### Calculated minimum direct gap, formation energy and mean nearest-neighbour distance for crystals of four elements

Below are the minimum direct gap, formation energy and mean nearest-neighbour distance for 17 crystals of four elements. All values were calculated with vdW-DF-C09 using SIESTA.

```
crystal     structure  minimum direct gap (eV)  formation energy (eV/atom)  mean nearest-neighbour distance (Å)
GeBi2Te3Se        R3m                     0.33                     -0.2541                                3.006
CsKMgSe2        P-4m2                     1.76                     -1.0060                                2.984
LaCuSeO        P4/nmm                     1.78                     -2.1246                                2.450
AlGaIn2S6       P-6m2                     0.21                     -0.8799                                2.447
Al2Cu2SeS3         C2                     1.76                     -0.8837                                2.297
YSc2In2N5        I4mm                     0.55                     -1.4188                                2.270
Ba2TiPbO6       Fm-3m                     1.26                     -2.7512                                2.177
Ba2TaBiO6         R-3                     2.53                     -2.9522                                2.170
Ba2TiSnO6       Fm-3m                     2.74                     -2.9971                                2.164
HfTiPb2O6       Fm-3m                     2.48                     -2.6885                                2.149
Sr2HfTiO6        C2/m                     2.73                     -3.6538                                2.087
Ba2SrTi3O9         Cm                     2.25                     -3.5299                                2.080
MgZn2CdO4          Pm                     0.86                     -1.8483                                1.987
Li2TaNbO6          R3                     3.44                     -2.8895                                1.935
ScAlCu2O4        P2/m                     2.18                     -2.3465                                1.884
CdMoSiO6         P312                     2.03                     -2.2520                                1.872
KV2HO6             R3                     2.21                     -2.2029                                1.725
```

In most cases, a crystal with a higher formation energy has a smaller minimum direct gap. Compare KV2HO6 with Ba2TiPbO6. The formation energy of KV2HO6 is higher (-2.2029 eV/atom against -2.7512 eV/atom), while its minimum direct gap is larger (2.21 eV against 1.26 eV).